### Calculated substitution energy and distance to the site's neighbours of nitrogen-doped crystals

I used VASP with PBEsol to calculate the substitution energy and distance to the site's neighbours of 10 nitrogen-doped crystals. The table collects the results.

```
crystal  crystal structure                                                               defect  substitution energy (eV)  mean distance to neighbours (Å)
SiC                 P6_3mc  N-doped, −1.6% biaxial strain in the (0001) plane, cell of 32 atoms                      -0.3                            1.900
WSiC2                 P3m1                                            N-doped, cell of 36 atoms                      -1.6                            1.926
Si4GeC3              P-4m2                                            N-doped, cell of 32 atoms                      -0.4                            1.945
Si2GeC                P3m1                                            N-doped, cell of 36 atoms                      -0.3                            2.042
MgZnO2                C2/m                                            N-doped, cell of 32 atoms                       5.0                            2.107
VC               rock salt                                            N-doped, cell of 32 atoms                      -1.5                            2.108
Re2C              P6_3/mmc                                            N-doped, cell of 24 atoms                      -0.2                            2.160
Zr3O                P6_322                                            N-doped, cell of 24 atoms                       1.7                            2.234
YScO3                  R32                                            N-doped, cell of 30 atoms                       5.5                            2.286
Mg2Si         antifluorite                                            N-doped, cell of 24 atoms                       0.7                            2.723
```

I find that a higher substitution energy usually goes with a larger distance to the site's neighbours here. I note N-doped SiC and N-doped VC as one departure from the rule. The substitution energy of N-doped SiC (-0.3 eV) is higher than that of N-doped VC (-1.5 eV), and still its distance to the site's neighbours, 1.900 Å, is smaller than 2.108 Å. I split the table into the 6 crystals that contain carbon and the others. The mean distance to the site's neighbours is 2.014 Å for the first group and 2.337 Å for the second. Of the crystals listed, N-doped Mg2Si has the largest distance to the site's neighbours (2.723 Å) and N-doped SiC the smallest distance to the site's neighbours (1.900 Å). All defects are treated as neutral. Their energies refer to exchange of atoms with the pure elements.